The following table gives calculated values of effective hole mass and band gap for 8 crystals of space group Cm. All values were obtained with rev-vdW-DF2 in VASP 6.6.1. The geometries were not optimised in this step, having previously been relaxed with PBE+D3(BJ).

| crystal | hole mass (mₑ) | band gap (eV) |
|---|---|---|
| Nb2Se3SBr4 | 1.6 | 0.8 |
| WMo3S8 | 0.7 | 0.8 |
| NbSeSBr2 | 1.6 | 1.0 |
| Ga5InTe6 | 0.2 | 0.6 |
| ScSbTe2Se | 0.7 | 0.4 |
| Nb2SeS3Br4 | 1.8 | 1.1 |
| WMo2Se3S3 | 0.7 | 0.7 |
| HfSn2SeS5 | 0.5 | 0.4 |

In general, the effective hole mass increases with the band gap, although the correspondence is not strict. Ga5InTe6 departs from this trend. Its band gap is larger than that of ScSbTe2Se (0.6 eV against 0.4 eV), yet its effective hole mass is smaller (0.2 mₑ against 0.7 mₑ). A mean effective hole mass of 1.7 mₑ is found for the 3 crystals that contain niobium, as against 0.6 mₑ for the rest of the table.